# The densities of states near the Fermi level of crystals that contain silicon from calculation

For 18 crystals that contain silicon, the table gives the densities of states near the Fermi level as calculated with LAK in VASP 6.6.1. All crystal structures were relaxed beforehand with r2SCAN. Unlike the other columns, the mean atomic mass follows directly from the formula.

| crystal | DOS within 0.2 eV of the Fermi level (states/eV per atom) | mean atomic mass (u) |
|---|---|---|
| TaMoSiC (R3m) | 0.75 | 79.2 |
| Ti3Co3Si2Ge (P-6) | 0.64 | 49.9 |
| HfWSi2 (Pmc2_1) | 0.56 | 104.6 |
| Ni2Si (P6_3/mmc) | 0.54 | 48.5 |
| ZrWSi2 (Pmc2_1) | 0.50 | 82.8 |
| TiCo2Si2 (I4/mmm) | 0.46 | 44.4 |
| Hf2TiNiSi4 (Pm) | 0.46 | 72.0 |
| TiTaSiGe (Pmmn) | 0.41 | 82.4 |
| ZrHf2NbSi4 (Pmm2) | 0.40 | 81.7 |
| NbSiC2 (P3m1) | 0.31 | 36.3 |
| NiPdSi2 (P2_1) | 0.27 | 55.3 |
| Si3Ge2PbC2 (Cmm2) | 0.26 | 57.6 |
| NiIr2Si6 (I4/mmm) | 0.25 | 68.0 |
| Ni2Pt2Si3Ge (Pm) | 0.25 | 83.1 |
| TaWSi2Ge2 (P4mm) | 0.21 | 94.4 |
| SiC (Cm) | 0.12 | 20.0 |
| WMoSi3Ge (P4mm) | 0.07 | 72.8 |
| SiC (NiAs type) | 0.06 | 20.0 |

In the table, the highest density of states near the Fermi level belongs to TaMoSiC (0.75 states/eV per atom) and the lowest density of states near the Fermi level to SiC (NiAs type) (0.06 states/eV per atom). The data show no clear connection between the density of states near the Fermi level and the mean atomic mass.